## Summary of density, minimum direct gap, formation energy and mean nearest-neighbour distance for crystals that contain zirconium

Below are 21 crystals that contain zirconium. Their density, minimum direct gap, formation energy and mean nearest-neighbour distance were calculated using r2SCAN as implemented in VASP.

```
crystal,structure,density (g/cm³),minimum direct gap (eV),formation energy (eV/atom),mean nearest-neighbour distance (Å)
ZrHfTiO6,P3m1,7.4,2.422,-3.55,2.113
BaZrHfSnO6,I-4,7.3,3.069,-3.16,2.205
ZrHf2TiO8,Cmmm,7.2,3.034,-3.70,2.021
Zr3HfO8,I-42m,7.2,4.755,-3.80,2.064
ZrHf2GeO8,C222,6.9,4.596,-3.29,1.974
Sr2ZrHfO6,P4/mmm,6.4,4.338,-3.66,2.228
Zr2HfGeO8,C222,5.9,4.255,-3.25,1.976
ZrHfGe2O8,Cm,5.8,4.476,-2.75,1.839
Zr3N4,Fd-3m,5.7,1.147,-1.82,2.136
ZrGe2SnO6,Fm-3m,5.6,1.920,-1.67,2.188
SrCaZrSnO6,F-43m,5.3,4.722,-3.00,2.204
KYZr2O6,P4/mmm,4.9,3.572,-3.42,2.205
ZrTiO4,Cmmm,4.8,2.656,-3.51,1.992
Zr7P4O8,P-1,4.8,1.110,-2.61,2.202
ZrTiGe2O6,Pmm2,4.8,2.452,-2.39,1.947
MgZrN2,P3m1,4.7,3.396,-1.57,2.084
ZrZnAl2N4,Pm,4.6,2.955,-1.30,1.922
Mg4ZrSnO8,P2/m,4.6,4.280,-2.88,2.030
ZrS2,Pca2_1,4.3,1.466,-1.71,2.540
ZrTiSn2S8,C2/m,3.8,0.512,-1.01,2.500
ZrMoO5,I4mm,3.3,1.240,-2.63,1.862
```

In most cases a crystal with a higher density has a lower formation energy. One exception is ZrGe2SnO6, whose density of 5.6 g/cm³ is higher than the 4.6 g/cm³ of Mg4ZrSnO8, whilst its formation energy, -1.67 eV/atom, is higher than -2.88 eV/atom. Averaged over the 16 crystals that contain oxygen, the formation energy is -3.08 eV/atom. For the others it is -1.48 eV/atom.